The band gap, volume per atom and formation energy listed here for 11 crystals that contain oxygen are calculated values (RPBE, SIESTA). The mean atomic mass is given by the formula rather than calculated.

| crystal | structure | mean atomic mass (u) | band gap (eV) | volume per atom (Å³) | formation energy (eV/atom) |
|---|---|---|---|---|---|
| SiGeO4 | I4_1md | 27.45 | 2.1 | 9.2 | −1.75 |
| TiGe3O8 | Cmmm | 32.81 | 0.2 | 11.0 | −1.29 |
| HfNbO4 | P-4m2 | 55.90 | 0.0 | 11.4 | −2.75 |
| HfTiV2O8 | P2 | 38.02 | 0.0 | 12.3 | −2.65 |
| MgZnO2 | Pmc2_1 | 30.42 | 2.1 | 12.8 | −1.98 |
| WSnO5 | Pm | 54.65 | 0.8 | 14.2 | −1.68 |
| CaCrO4 | I4_1/amd | 26.01 | 2.3 | 14.7 | −2.48 |
| RbLaZr2O6 | P4/mmm | 50.28 | 2.9 | 14.8 | −3.20 |
| HfWO5 | Pmn2_1 | 63.19 | 1.0 | 14.9 | −2.52 |
| LaLuCl2O2 | Imma | 69.46 | 4.6 | 19.4 | −3.13 |
| TaNbTl6O8 | Amm2 | 101.76 | 1.3 | 22.6 | −1.62 |

The volume per atom ranges from 9.2 Å³ for SiGeO4 to 22.6 Å³ for TaNbTl6O8. Crystals with a higher mean atomic mass tend to have a larger volume per atom. An exception: HfNbO4 has a higher mean atomic mass than CaCrO4 (55.90 u against 26.01 u), yet its volume per atom is smaller (11.4 Å³ against 14.7 Å³).